The distance to the site's neighbours and change in volume per atom of 9 point defects in crystals that contain tellurium were calculated with r2SCAN+D3(BJ) in the unnamed plane-wave code, and the results are collected in the following table.

| crystal | crystal structure | defect | mean distance to neighbours (Å) | change in volume (%) |
|---|---|---|---|---|
| HfTaTeSe3 | Pm | 25% Y | 2.772 | 2.4 |
| Zr2TeSe2S | P3m1 | P-doped, cell of 36 atoms | 2.505 | 0.3 |
| Cd4Te3S | Pmm2 | Sb-doped, cell of 32 atoms | 3.023 | 1.2 |
| WTeSe | P-6m2 | Bi-doped, cell of 24 atoms | 3.026 | 6.2 |
| ZnTe | wurtzite | Be-doped, cell of 36 atoms | 2.477 | -1.2 |
| Bi2Sb2Te5S | Pm | Br-doped, cell of 40 atoms | 3.124 | 1.0 |
| SiTe2 | CdI2 type | Sb-doped, cell of 54 atoms | 2.711 | -0.4 |
| Cd3TeSe2 | P3m1 | 12.5% P | 2.489 | -1.4 |
| CdHg2Te2Se | P3m1 | N-doped, cell of 24 atoms | 2.195 | -5.2 |

Change in volume per atom and distance to the site's neighbours are positively correlated in this set: crystals whose change in volume per atom is larger mostly have a larger distance to the site's neighbours. One exception concerns HfTaTeSe3 with 25% Y and Br-doped Bi2Sb2Te5S. The change in volume per atom is larger for HfTaTeSe3 with 25% Y (2.4 %) than for Br-doped Bi2Sb2Te5S (1.0 %), whereas the distance to the site's neighbours is smaller for HfTaTeSe3 with 25% Y (2.772 Å) than for Br-doped Bi2Sb2Te5S (3.124 Å).

The mean distance to the site's neighbours is 2.884 Å for the 3 crystals that contain sulfur and 2.612 Å for all other crystals in the table. Among these crystals, Br-doped Bi2Sb2Te5S has the largest distance to the site's neighbours (3.124 Å) and N-doped CdHg2Te2Se the smallest distance to the site's neighbours (2.195 Å).